Below are substitution energy and change in volume per atom for 13 point defects in crystals that contain selenium. All values come from SevenNet-0+D3(BJ) calculations run in SevenNet.

```
crystal     crystal structure                                                               defect  substitution energy (eV)  change in volume (%)
Cu2ZnSnSe4              I-42m                                           As-doped, cell of 40 atoms                      1.36                 2.165
WSeS                     P3m1                                           Sb-doped, cell of 36 atoms                      1.10                 0.931
Hf4TeSe6S                  Pm                                           Br-doped, cell of 24 atoms                     -0.32                 0.697
WMoSe2S2                 P3m1                                           Br-doped, cell of 24 atoms                      0.49                 0.662
W3MoSe3S5                P3m1                                           As-doped, cell of 36 atoms                      0.91                 0.359
Mo4TeSe4S3                 Pm                                           As-doped, cell of 24 atoms                      0.88                 0.172
Bi2TeSe                  P3m1                                           Cl-doped, cell of 36 atoms                     -0.90                -0.337
Ga3InSe4                 P3m1                                           Fe-doped, cell of 32 atoms                      1.66                -0.548
TiSnSeS3                 P3m1  N-doped, +1.6% biaxial strain in the (0001) plane, cell of 24 atoms                      2.29                -0.674
Sn2SeS3                  P3m1   Ga-doped, +1% biaxial strain in the (0001) plane, cell of 24 atoms                      0.28                -0.850
SbSeI                  P2_1/c                                            S-doped, cell of 36 atoms                      0.88                -0.950
WTeSe                  P6_3mc                                            P-doped, cell of 24 atoms                      0.53                -1.203
Ga2TeSe                 P-6m2                                            P-doped, cell of 32 atoms                      0.47                -1.666
```

Knowing the change in volume per atom of a crystal in this table says little about its substitution energy. At 2.165 %, the change in volume per atom of As-doped Cu2ZnSnSe4 is the largest in the table. At -1.666 %, that of P-doped Ga2TeSe is the smallest. The defects are neutral, and their energies are for atoms exchanged with the pure elements.